# Computed linear thermal expansion coefficient at 300 K and density of crystals of two elements

This table covers 14 crystals of two elements. The linear thermal expansion coefficient at 300 K and density shown for each were calculated with PET-OMAD-S, with UPET 0.3.1 as the code.

\begin{tabular}{lrrr}
\hline
crystal & structure & linear thermal expansion at 300 K (×10⁻⁶/K) & density (g/cm³) \\
\hline
RbCl & rock salt & 37.40 & 2.867 \\
Mg2Ge & Pnma & 22.76 & 3.386 \\
Sr2Si & Pnma & 16.13 & 3.526 \\
Al3Co & P4/mmm & 16.98 & 4.218 \\
ZrS & WC type & 7.36 & 5.929 \\
AlNi & CsCl type & 14.04 & 6.061 \\
SiSn2 & I4\_1/amd & 15.66 & 6.416 \\
AlAg & Pmmn & 15.46 & 6.960 \\
LiPd & CsCl type & 19.86 & 7.418 \\
MoP & NiAs type & 9.47 & 7.485 \\
Cu2As & P4/nmm & 18.20 & 8.136 \\
V3W & Fm-3m & 7.69 & 10.265 \\
TaP & WC type & 6.20 & 11.387 \\
Cr3W & Fm-3m & 6.81 & 11.400 \\
\hline
\end{tabular}

Crystals with a higher density tend to have a smaller linear thermal expansion coefficient at 300 K, though not in every case. The trend does not hold for Cu2As and ZrS. The density is 8.136 g/cm³ for Cu2As and 5.929 g/cm³ for ZrS, while the linear thermal expansion coefficient at 300 K is 18.20 ×10⁻⁶/K for Cu2As, which is larger than the 7.36 ×10⁻⁶/K of ZrS. Of all the crystals listed, Cr3W has the highest density at 11.400 g/cm³, while RbCl has the lowest at 2.867 g/cm³.